Density, mean nearest-neighbour distance and formation energy of crystals that contain tantalum

The table below lists the density, mean nearest-neighbour distance and formation energy of 10 crystals that contain tantalum, calculated with PBE+D3(BJ) in VASP 6.6.1. The mean atomic mass in the table is not a calculated result but follows directly from the chemical formula.

```json
[
  {"crystal": "TaIN", "structure": "P3m1", "density (g/cm³)": 9.393, "mean nearest-neighbour distance (Å)": 2.356, "formation energy (eV/atom)": -0.41, "mean atomic mass (u)": 107},
  {"crystal": "TaReW2Se8", "structure": "P-6m2", "density (g/cm³)": 9.370, "mean nearest-neighbour distance (Å)": 2.545, "formation energy (eV/atom)": -0.49, "mean atomic mass (u)": 114},
  {"crystal": "TaPI", "structure": "P3m1", "density (g/cm³)": 8.447, "mean nearest-neighbour distance (Å)": 2.599, "formation energy (eV/atom)": -0.36, "mean atomic mass (u)": 113},
  {"crystal": "Ta2Se3S", "structure": "Pm", "density (g/cm³)": 8.429, "mean nearest-neighbour distance (Å)": 2.525, "formation energy (eV/atom)": -0.90, "mean atomic mass (u)": 105},
  {"crystal": "Ta2NiSe5", "structure": "Cmcm", "density (g/cm³)": 7.969, "mean nearest-neighbour distance (Å)": 2.466, "formation energy (eV/atom)": -0.71, "mean atomic mass (u)": 102},
  {"crystal": "TaWSeS3", "structure": "C2/m", "density (g/cm³)": 7.965, "mean nearest-neighbour distance (Å)": 2.446, "formation energy (eV/atom)": -0.94, "mean atomic mass (u)": 90},
  {"crystal": "TaNbO4", "structure": "P-3m1", "density (g/cm³)": 7.444, "mean nearest-neighbour distance (Å)": 2.076, "formation energy (eV/atom)": -2.28, "mean atomic mass (u)": 56},
  {"crystal": "Ta2SnS6", "structure": "C2/m", "density (g/cm³)": 6.265, "mean nearest-neighbour distance (Å)": 2.502, "formation energy (eV/atom)": -0.88, "mean atomic mass (u)": 75},
  {"crystal": "TaFeS4", "structure": "P3m1", "density (g/cm³)": 5.832, "mean nearest-neighbour distance (Å)": 2.366, "formation energy (eV/atom)": -0.79, "mean atomic mass (u)": 61},
  {"crystal": "TaNb3S8", "structure": "P-6m2", "density (g/cm³)": 5.274, "mean nearest-neighbour distance (Å)": 2.466, "formation energy (eV/atom)": -1.16, "mean atomic mass (u)": 60}
]
```

The highest density in the table belongs to TaIN (9.393 g/cm³), whereas the lowest density is found for TaNb3S8 (5.274 g/cm³). The density and the mean atomic mass show a broad tendency to go together. Crystals with a higher density mostly also have a higher mean atomic mass. A counterexample is provided by TaNbO4 and TaFeS4. The former has the higher density, 7.444 g/cm³ as opposed to 5.832 g/cm³, but the lower mean atomic mass, 56 u as opposed to 61 u. The lower density of TaFeS4, despite its heavier atoms, is explained by the space they occupy. The volume per atom is 17.3 Å³, compared with 12.6 Å³ for TaNbO4, and this more than offsets the difference in mass. For the rest of the table the mean density is 8.525 g/cm³, whereas for the 5 crystals that contain sulfur it is 6.753 g/cm³.